### Worked example: formation energy, minimum direct gap and lattice parameter a of crystals of space group Imm2

Using SIESTA 5.4.2 at the PBEsol+D3 level, we computed the formation energy, minimum direct gap and lattice parameter a of 8 crystals of space group Imm2. The table collects these results. The mean atomic mass in the table is not a result of the calculations. It follows from the formula alone.

```
crystal    formation energy (eV/atom)  mean atomic mass (u)  minimum direct gap (eV)  a (Å)
LiNO2                          −1.148                 13.24                     2.06  3.114
NaNO2                          −1.126                 17.25                     2.48  3.492
Ga3AsP2                        −0.373                 57.67                     1.46  3.903
Al3AsP2                        −0.525                 36.30                     1.46  3.918
Zn4CdSe4S                      −0.596                 72.19                     1.32  3.985
KNO2                           −1.199                 21.28                     2.49  4.038
Mg4CdSe4S                      −1.142                 55.76                     2.25  4.172
In3AsP2                        −0.202                 80.22                     0.36  4.209
```

Compare the mean atomic mass with the lattice parameter a: where one is higher, the other is usually larger too. Ga3AsP2 and KNO2 go against this. The mean atomic mass is higher for Ga3AsP2 (57.67 u) than for KNO2 (21.28 u), whereas the lattice parameter a of Ga3AsP2, 3.903 Å, is smaller than that of KNO2, 4.038 Å. Another case that goes against the trend involves Zn4CdSe4S and Mg4CdSe4S. Although the mean atomic mass of Zn4CdSe4S (72.19 u) is higher than that of Mg4CdSe4S (55.76 u), the lattice parameter a of Zn4CdSe4S (3.985 Å) is smaller than that of Mg4CdSe4S (4.172 Å). The lattice parameter a is largest for In3AsP2, at 4.209 Å, and smallest for LiNO2, at 3.114 Å.